For 19 crystals that contain aluminium, the table gives the densities of states near the Fermi level that LDA calculations in PySCF yield. We use crystal structures that PBEsol relaxed beforehand. The mean atomic mass in the table follows from the formula rather than from the calculations.

```json
[
  {"crystal": "AlNi", "structure": "CsCl type", "DOS within 0.2 eV of the Fermi level (states/eV per atom)": 0.412, "mean atomic mass (u)": 42.84},
  {"crystal": "TiCr3Al2C2", "structure": "P3m1", "DOS within 0.2 eV of the Fermi level (states/eV per atom)": 0.592, "mean atomic mass (u)": 35.23},
  {"crystal": "AlCu", "structure": "NiAs type", "DOS within 0.2 eV of the Fermi level (states/eV per atom)": 0.258, "mean atomic mass (u)": 45.26},
  {"crystal": "MnAlGe", "structure": "P4/nmm", "DOS within 0.2 eV of the Fermi level (states/eV per atom)": 0.648, "mean atomic mass (u)": 51.52},
  {"crystal": "AlSb", "structure": "rock salt", "DOS within 0.2 eV of the Fermi level (states/eV per atom)": 0.568, "mean atomic mass (u)": 74.37},
  {"crystal": "GdAl2", "structure": "cubic Laves", "DOS within 0.2 eV of the Fermi level (states/eV per atom)": 0.421, "mean atomic mass (u)": 70.40},
  {"crystal": "Al3InP4", "structure": "Pm-3m", "DOS within 0.2 eV of the Fermi level (states/eV per atom)": 0.444, "mean atomic mass (u)": 39.96},
  {"crystal": "Al3InSb4", "structure": "Pm-3m", "DOS within 0.2 eV of the Fermi level (states/eV per atom)": 0.574, "mean atomic mass (u)": 85.35},
  {"crystal": "AlCo", "structure": "R-3m", "DOS within 0.2 eV of the Fermi level (states/eV per atom)": 0.905, "mean atomic mass (u)": 42.96},
  {"crystal": "TiAlN2", "structure": "P-4m2", "DOS within 0.2 eV of the Fermi level (states/eV per atom)": 0.560, "mean atomic mass (u)": 25.72},
  {"crystal": "AlPt", "structure": "R-3m", "DOS within 0.2 eV of the Fermi level (states/eV per atom)": 0.270, "mean atomic mass (u)": 111.03},
  {"crystal": "AlCu", "structure": "P4/mmm", "DOS within 0.2 eV of the Fermi level (states/eV per atom)": 0.324, "mean atomic mass (u)": 45.26},
  {"crystal": "AlSb4As3P2", "structure": "I-4m2", "DOS within 0.2 eV of the Fermi level (states/eV per atom)": 0.389, "mean atomic mass (u)": 80.07},
  {"crystal": "Al2CuAg2Ir", "structure": "P-4m2", "DOS within 0.2 eV of the Fermi level (states/eV per atom)": 0.332, "mean atomic mass (u)": 87.58},
  {"crystal": "TiAlCuIr", "structure": "F-43m", "DOS within 0.2 eV of the Fermi level (states/eV per atom)": 0.833, "mean atomic mass (u)": 82.65},
  {"crystal": "Mn3AlC", "structure": "Pm-3m", "DOS within 0.2 eV of the Fermi level (states/eV per atom)": 0.770, "mean atomic mass (u)": 40.76},
  {"crystal": "Al5Ag3", "structure": "Amm2", "DOS within 0.2 eV of the Fermi level (states/eV per atom)": 0.342, "mean atomic mass (u)": 57.31},
  {"crystal": "AlGaBi2", "structure": "P3m1", "DOS within 0.2 eV of the Fermi level (states/eV per atom)": 0.031, "mean atomic mass (u)": 128.67},
  {"crystal": "Al3NiN", "structure": "Pm-3m", "DOS within 0.2 eV of the Fermi level (states/eV per atom)": 0.257, "mean atomic mass (u)": 30.73}
]
```

We find no clear pattern between the density of states near the Fermi level and the mean atomic mass in these crystals.